## Volume per atom and Drude plasma energy of crystals of space group P2_1/m

The workflow computed volume per atom and Drude plasma energy for 6 crystals of space group P2_1/m. It used r2SCAN as the method and the unnamed code as the program. The results are collected in the following table. Unlike the other values, the mean atomic mass requires no calculation. The formula determines it.

| crystal | mean atomic mass (u) | volume per atom (Å³) | Drude plasma energy (eV) |
|---|---|---|---|
| Al2Ni | 38 | 13.27 | 4.56 |
| TiMo | 72 | 15.94 | 5.13 |
| Al2Cu | 39 | 14.19 | 7.67 |
| NbMo | 94 | 16.68 | 7.83 |
| WMo | 140 | 15.78 | 7.90 |
| AuSn | 158 | 22.17 | 8.46 |

Sorting by Drude plasma energy gives a rough picture of the mean atomic mass. Crystals with a higher Drude plasma energy mostly also have a higher mean atomic mass. The tendency does not hold for every pair. For Al2Cu, the Drude plasma energy is higher than for TiMo (7.67 eV and 5.13 eV), but the mean atomic mass is lower (39 u and 72 u).